**Crystals of space group Pmm2 and their density of states near the Fermi level, band gap, density and minimum optical phonon frequency**

Below are 14 crystals of space group Pmm2. We calculated their density of states near the Fermi level, band gap, density and minimum optical phonon frequency with LDA, using VASP.

| crystal | DOS within 0.2 eV of the Fermi level (states/eV per atom) | band gap (eV) | density (g/cm³) | min. optical phonon at Γ (cm⁻¹) |
|---|---|---|---|---|
| CdSnTeSe | 0.14 | 0.00 | 6.791 | 42.5 |
| NiAg5Sn2 | 0.33 | 0.00 | 10.430 | 46.9 |
| Al2B2PN3 | 0.17 | 0.00 | 3.306 | 86.8 |
| ZrMoSi2 | 0.46 | 0.00 | 6.374 | 165.2 |
| TaNbN2 | 0.08 | 0.00 | 11.931 | 211.2 |
| TiVSi2 | 0.57 | 0.00 | 4.801 | 109.6 |
| TiTaSi2 | 0.40 | 0.00 | 7.993 | 112.6 |
| Al2Ga2PN3 | 0.05 | 0.00 | 4.399 | 114.7 |
| Zn2PdRu | 0.71 | 0.00 | 10.509 | 76.1 |
| HfMoSi2 | 0.43 | 0.00 | 8.851 | 145.4 |
| LiInTeO | 0.23 | 0.00 | 5.492 | 57.6 |
| TiMoSi2 | 0.46 | 0.00 | 5.907 | 186.0 |
| TiWSi2 | 0.42 | 0.00 | 8.453 | 177.0 |
| WMoN2 | 0.50 | 0.00 | 12.924 | 118.1 |

The minimum optical phonon frequency spans from 42.5 cm⁻¹ for CdSnTeSe to 211.2 cm⁻¹ for TaNbN2. Plot density against minimum optical phonon frequency for these crystals. The points show no clear pattern. Take the 6 crystals that contain silicon. On average, their minimum optical phonon frequency is 149.3 cm⁻¹. The other crystals average 94.2 cm⁻¹. Compared with measurements, LDA usually gives smaller band gaps. LDA usually gives volumes slightly smaller than measured. Densities then come out slightly too high.